Calculated mean nearest-neighbour distances of crystals that contain cobalt

Using LAMMPS and MEAM, we calculated the mean nearest-neighbour distances for 17 crystals that contain cobalt, and the table shows the results. The average atomic mass comes from the chemical formula rather than from the calculations.

| crystal | mean atomic mass (u) | mean nearest-neighbour distance (Å) |
|---|---|---|
| AlCo2Ni (I4/mmm) | 50.9 | 2.505 |
| Fe7Co (P2/m) | 56.2 | 2.464 |
| MnFe2Co (Imma) | 56.4 | 2.471 |
| Mn3Fe9Co4 (Pmmm) | 56.4 | 2.475 |
| Fe4Co (Fmmm) | 56.5 | 2.460 |
| Fe2Co (Cmme) | 56.9 | 2.445 |
| MnCo (C2/m) | 56.9 | 2.443 |
| MnFeCoNi (P4mm) | 57.1 | 2.440 |
| FeCo (Amm2) | 57.4 | 2.438 |
| FeCo (P2_1/m) | 57.4 | 2.407 |
| Mn3Co3Ni4 (P4mm) | 57.6 | 2.506 |
| FeCo3 (Cmmm) | 58.2 | 2.490 |
| FeCo2Ni2 (I4/mmm) | 58.2 | 2.489 |
| FeCoNi6 (R-3m) | 58.4 | 2.414 |
| CoNi (Imma) | 58.8 | 2.495 |
| Co3Cu (P-6m2) | 60.1 | 2.496 |
| CoCu3 (Cmcm) | 62.4 | 2.534 |

In this table, mean nearest-neighbour distance and mean atomic mass show no clear connection.